Electron affinity, minimum direct gap and ionisation energy for films with (11-20) faces

The table lists the electron affinity, minimum direct gap and ionisation energy of 10 films with (11-20) faces, calculated with LDA in GPAW 26.7.0. Structures come from an earlier relaxation with PBE.

| crystal | crystal structure | film | electron affinity (eV) | minimum direct gap (eV) | ionisation energy (eV) |
|---|---|---|---|---|---|
| AgInTe2(11-20) | R3m | 7.0 Å | 4.723 | 0.459 | 5.18 |
| TiHgN2(11-20) | P3m1 | 3.4 Å | 3.181 | 1.655 | 4.77 |
| SnGeSiC(11-20) | P3m1 | 3.7 Å | 4.261 | 0.741 | 4.99 |
| In2AsP(11-20) | R3m | 8.6 Å | 4.232 | 0.962 | 5.19 |
| CuCl(11-20) | wurtzite | 3.8 Å | 3.654 | 1.552 | 5.21 |
| AlIn2AsP2(11-20) | P3m1 | 6.2 Å | 4.877 | 0.668 | 5.52 |
| AlInP2(11-20) | R3m | 8.1 Å | 4.185 | 1.678 | 5.64 |
| CdPbTeSe(11-20) | R3m | 6.5 Å | 3.553 | 1.706 | 5.11 |
| MgZnO2(11-20) | R3m | 6.5 Å | 4.072 | 2.073 | 6.02 |
| ZnCd2Te3(11-20) | P3m1 | 6.9 Å | 4.047 | 1.462 | 5.51 |

The minimum direct gap and the electron affinity tend to move in opposite directions: where the minimum direct gap is larger, the electron affinity is usually smaller. An exception appears with MgZnO2(11-20), whose minimum direct gap of 2.073 eV exceeds that of TiHgN2(11-20) (1.655 eV). Its electron affinity, 4.072 eV, is nevertheless larger than that of TiHgN2(11-20), 3.181 eV. Averaged over the 4 crystals that contain indium, the minimum direct gap is 0.942 eV. For the rest it is 1.532 eV.